**Effective electron mass and elastic constant C44 for a set of crystals that contain antimony**

The effective electron mass and elastic constant C44 of 11 crystals that contain antimony were calculated with PBEsol in VASP 6.6.1, and the results are collected in the following table.

| crystal | electron mass (mₑ) | C44 (GPa) |
|---|---|---|
| InAlSb2 (I-42d) | 0.04 | 32.02 |
| Al2SbAs (R3m) | 0.10 | 29.00 |
| InAlSb2 (R3m) | 0.03 | 21.61 |
| NaSbO3 (P4/mbm) | 0.36 | 92.74 |
| HfIrSb (half-Heusler) | 0.21 | 81.33 |
| Al4GaSb5 (R3m) | 0.07 | 25.91 |
| Al2GaSb3 (P3m1) | 0.05 | 26.11 |
| LiSbTe2 (P-3m1) | 0.13 | 24.31 |
| Al2SbAs (P-4m2) | 0.13 | 42.21 |
| AlBSbAs (R3m) | 0.32 | 42.93 |
| NaSbN2 (I-42d) | 0.23 | 50.10 |

A larger effective electron mass is, for most entries, accompanied by a higher elastic constant C44. LiSbTe2 and InAlSb2 (I-42d) run counter to this tendency. With 0.13 mₑ, LiSbTe2 has a larger effective electron mass than InAlSb2 (I-42d) with 0.04 mₑ, but a lower elastic constant C44: 24.31 GPa compared with 32.02 GPa. For the crystals that contain aluminium, 7 in number, the effective electron mass averages 0.11 mₑ. The others average 0.23 mₑ. No crystal in the table exceeds the effective electron mass of NaSbO3 (0.36 mₑ), and none falls below that of InAlSb2 (R3m) (0.03 mₑ).